Calculations with PET-MAD-S 1.6 in UPET 0.3.1 supplied the formation energy and volume per atom shown here for 18 crystals of four elements. Mean atomic mass is not a calculated result but follows from the chemical formula.

<table>
<tr><th>crystal</th><th>formation energy (eV/atom)</th><th>volume per atom (Å³)</th><th>mean atomic mass (u)</th></tr>
<tr><td>Ba2Hf2N3F3 (P-4m2)</td><td>−2.6134</td><td>15.49</td><td>73.1</td></tr>
<tr><td>RbK2ScCl6 (Fm-3m)</td><td>−2.2854</td><td>33.47</td><td>42.1</td></tr>
<tr><td>HfTi2VN4 (Pmm2)</td><td>−1.7261</td><td>9.78</td><td>47.6</td></tr>
<tr><td>CsGeIBr2 (Amm2)</td><td>−1.2648</td><td>39.07</td><td>98.4</td></tr>
<tr><td>HfTaCN (P3m1)</td><td>−1.2417</td><td>11.35</td><td>96.4</td></tr>
<tr><td>KNa2SbI6 (P4/m)</td><td>−1.0618</td><td>45.24</td><td>96.8</td></tr>
<tr><td>Nb2WCN2 (C2)</td><td>−0.8290</td><td>10.79</td><td>68.3</td></tr>
<tr><td>Sr3CaHg2Sn2 (P-4m2)</td><td>−0.7385</td><td>30.96</td><td>117.7</td></tr>
<tr><td>Y2GaIn3N6 (Cm)</td><td>−0.6701</td><td>15.69</td><td>56.3</td></tr>
<tr><td>LaYB4C4 (P4/m)</td><td>−0.5618</td><td>11.01</td><td>31.9</td></tr>
<tr><td>CdPbTeSe (R3m)</td><td>−0.5564</td><td>28.73</td><td>131.5</td></tr>
<tr><td>AlGaIn2N4 (Cm)</td><td>−0.5430</td><td>13.16</td><td>47.8</td></tr>
<tr><td>Zn4Hg2Te3Se3 (P3m1)</td><td>−0.5295</td><td>27.78</td><td>106.9</td></tr>
<tr><td>MgSnAsP (I2_12_12_1)</td><td>−0.4040</td><td>26.46</td><td>62.2</td></tr>
<tr><td>HgPb2Te2S (P3m1)</td><td>−0.3059</td><td>39.36</td><td>150.4</td></tr>
<tr><td>Al5Ga3As4N4 (Cm)</td><td>−0.2871</td><td>16.65</td><td>43.7</td></tr>
<tr><td>Ga2InAsN2 (P3m1)</td><td>−0.1603</td><td>16.25</td><td>59.5</td></tr>
<tr><td>AlGa2In3N6 (Amm2)</td><td>−0.1554</td><td>10.89</td><td>49.6</td></tr>
</table>

Among all entries, AlGa2In3N6 shows the highest formation energy (−0.1554 eV/atom) and Ba2Hf2N3F3 the lowest (−2.6134 eV/atom). Between volume per atom and formation energy, the table shows no evident link. Ba2Hf2N3F3 and Y2GaIn3N6 have nearly the same volume per atom (15.49 Å³ and 15.69 Å³) but clearly different formation energy: −2.6134 eV/atom against −0.6701 eV/atom.